# The formation energy and transverse speed of sound of crystals that contain iron

I ran PBEsol calculations in GPAW 26.7.0 for 10 crystals that contain iron, and the table collects the resulting formation energy and transverse speed of sound.

| crystal | structure | formation energy (eV/atom) | transverse speed of sound (km/s) |
|---|---|---|---|
| FeSi | P2_13 | −0.614 | 4.769 |
| TiAlFeCo | F-43m | −0.609 | 4.504 |
| FeSi | CsCl type | −0.599 | 4.182 |
| FeAs2 | Pnnm | −0.344 | 3.997 |
| FeRu3 | Cu3Au type | 0.130 | 3.939 |
| ZrInFeCo | F-43m | −0.221 | 3.203 |
| Fe3Ge2 | P-6m2 | −0.126 | 3.114 |
| HfInFeCo | F-43m | −0.233 | 2.946 |
| HfFe2MoSb2 | R3m | −0.342 | 2.875 |
| Fe3Ag | Cu3Au type | 0.344 | 2.624 |

If I sort the table by transverse speed of sound, FeSi (P2_13) comes out on top at 4.769 km/s and Fe3Ag at the bottom at 2.624 km/s. Crystals with a higher transverse speed of sound mostly turn out to have a lower formation energy. The tendency does not hold for FeRu3 compared with HfFe2MoSb2. Although the transverse speed of sound of FeRu3 is higher (3.939 km/s against 2.875 km/s), its formation energy, 0.130 eV/atom, is higher than the −0.342 eV/atom of HfFe2MoSb2. I find FeAs2 and FeRu3 close in transverse speed of sound (3.997 km/s and 3.939 km/s) but well apart in formation energy (−0.344 eV/atom and 0.130 eV/atom).